## Table of minimum direct gap, electron affinity and ionisation energy for films that contain indium

Below are the minimum direct gap, electron affinity and ionisation energy of 14 films that contain indium. They were calculated, not measured. The method was r2SCAN, and the program was VASP 6.6.1. The crystal structures had been relaxed with PBEsol before these calculations.

```
crystal             crystal structure                     film  minimum direct gap (eV)  electron affinity (eV)  ionisation energy (eV)
InTlSe2(101)                   I4/mcm                   10.4 Å                     1.73                     3.4                   4.993
AlIn2P3(11-20)                   P3m1                    8.1 Å                     1.92                     4.0                   5.671
AlIn2Sb2As(010)                  Imm2                    6.6 Å                     0.92                     4.5                   4.950
YScInN3(100)                     C2/m                    9.8 Å                     1.09                     2.2                   3.322
ScAl2InN4(010)                      –  12 Å, Sc at the surface                     1.59                     2.1                   3.665
InP(10-10)                   wurtzite                    7.2 Å                     1.54                     3.8                   5.379
Al3In2P5(11-20)                   R3m                    4.0 Å                     2.52                     3.6                   5.995
GaIn2As3(010)                      Cc                   19.0 Å                     0.84                     4.3                   5.113
InBr(010)                        Cmcm                   18.1 Å                     1.63                     3.2                   4.395
Ga2In3As2P3(11-20)                R3m                    6.1 Å                     0.94                     4.7                   5.360
AlInCu2O4(11-20)                 R-3m                    6.1 Å                     0.56                     4.1                   4.617
Al2In3P5(100)                   I-4m2                    8.1 Å                     1.85                     4.1                   5.552
NbInO4(001)                      P2/c                    5.1 Å                     3.38                     4.1                   7.221
AlGaIn3P5(010)                   Imm2                    4.0 Å                     1.95                     3.6                   5.593
```

Sorted by minimum direct gap, the table starts with AlInCu2O4(11-20) at 0.56 eV. It ends with NbInO4(001) at 3.38 eV. Crystals with a higher ionisation energy mostly have a larger minimum direct gap as well. An exception appears with GaIn2As3(010) and ScAl2InN4(010). With 5.113 eV, GaIn2As3(010) has the higher ionisation energy, while ScAl2InN4(010) has 3.665 eV. The minimum direct gap of GaIn2As3(010), 0.84 eV, is smaller than the 1.59 eV of ScAl2InN4(010). Ga2In3As2P3(11-20) and InBr(010) likewise contradict the tendency. Of the two, Ga2In3As2P3(11-20) has the higher ionisation energy (5.360 eV versus 4.395 eV). The minimum direct gap of Ga2In3As2P3(11-20) (0.94 eV) is still smaller than that of InBr(010) (1.63 eV). The 3 crystals that contain arsenic have a mean minimum direct gap of 0.90 eV. The others have a mean of 1.80 eV.